For 6 crystals of three elements, the table gives the birefringence, refractive index and band gap calculated with PBEsol+U in VASP 6.6.1. Structures used here come from an earlier relaxation with r2SCAN.

```
crystal         structure  birefringence, extraordinary less ordinary index  long-wavelength refractive index  band gap (eV)
Na2WO4             spinel                                            0.0000                              1.69           5.03
VGa3O7                R3m                                           -0.0096                              2.03           3.61
CuPN2               I-42d                                           -0.0193                              2.44           2.38
SrTiO3   cubic perovskite                                            0.0000                              2.37           2.34
BaTiO3               P4mm                                           -0.1222                              2.39           2.17
ZnBeTe2             P-4m2                                            0.0093                              2.83           1.77
```

As a rule, a larger band gap goes with a lower refractive index in this table, though not in every case. Compared with SrTiO3, CuPN2 has the larger band gap (2.38 eV against 2.34 eV), yet its refractive index, at 2.44 against 2.37, is higher. With 2.83, ZnBeTe2 has the highest refractive index listed, while Na2WO4 has the lowest at 1.69.